# Survey of band gaps across crystals of space group R-3m

The band gaps tabulated here were calculated for 14 crystals of space group R-3m. The calculations used HSE06 and were run in VASP 6.6.1. Prior to these calculations, all structures had been relaxed using PBE. Mean atomic masses are included for reference. They are fixed by the composition and do not come from the calculations.

```
crystal,band gap (eV),mean atomic mass (u)
KYS2,3.36,48.0
AgHF2,3.71,36.7
InCuO2,1.52,52.6
InAgO2,1.50,63.7
InAlN2,2.81,42.5
RbYS2,3.34,59.6
Mg4CdO5,3.88,29.0
Pb2TeS,1.07,143.5
CuScO2,3.70,35.1
NaYS2,3.32,44.0
Cs2Sc2SO3,4.05,54.5
Cs2Ga2SO3,3.30,60.7
AlAuO2,1.71,64.0
Li2Co3SbO8,3.80,31.5
```

There is a general tendency for the mean atomic mass to be lower where the band gap is larger, although the pattern is not strict. Cs2Sc2SO3 and InAlN2 illustrate an exception: the band gap of Cs2Sc2SO3 (4.05 eV) is larger than that of InAlN2 (2.81 eV), but the mean atomic mass of Cs2Sc2SO3 (54.5 u) is higher than that of InAlN2 (42.5 u).